## Computed densities of crystals that contain beryllium

Listed are 17 crystals that contain beryllium with their densities, as calculated in the unnamed code with PBE. The mean atomic mass was not calculated but followed from the formula.

```
crystal,structure,mean atomic mass (u),density (g/cm³)
Be2H3,Fd-3m,4.2,1.2
VBe3,Fm-3m,19.5,3.4
BeB2P3,Amm2,20.6,2.5
Be3S5,P6/mmm,23.4,1.9
MgBeS3,P3m1,25.9,2.4
Be2CdO3,Cmc2_1,29.7,5.3
Be2Ge,P3_121,30.2,3.7
Be3I,I4/mmm,38.5,3.8
Ti4BeP,P4/mmm,38.6,3.0
BeCdS4,P2_1,41.6,3.6
Zn4BeO,P6/mmm,47.8,5.6
Zn4BeO,P4,47.8,5.3
SrBe,WC type,48.3,2.6
BeGa3,P4/mmm,54.5,5.7
BeCd2S3,P3m1,55.0,4.2
TaBe,Fd-3m,95.0,11.0
BeTe3,P-4m2,98.0,5.3
```

The density ranged from 1.2 g/cm³ for Be2H3 to 11.0 g/cm³ for TaBe. In most pairs of crystals, the one with the higher mean atomic mass also had the higher density. SrBe and Be2CdO3 did not fit the tendency. SrBe had the higher mean atomic mass, 48.3 u against 29.7 u, and still the lower density, 2.6 g/cm³ against 5.3 g/cm³. Compared with Be2CdO3, the crystal SrBe had the heavier atoms and still the lower density. This followed from density being mean atomic mass over volume per atom: the atoms of SrBe took up 31.15 Å³ each and those of Be2CdO3 9.30 Å³.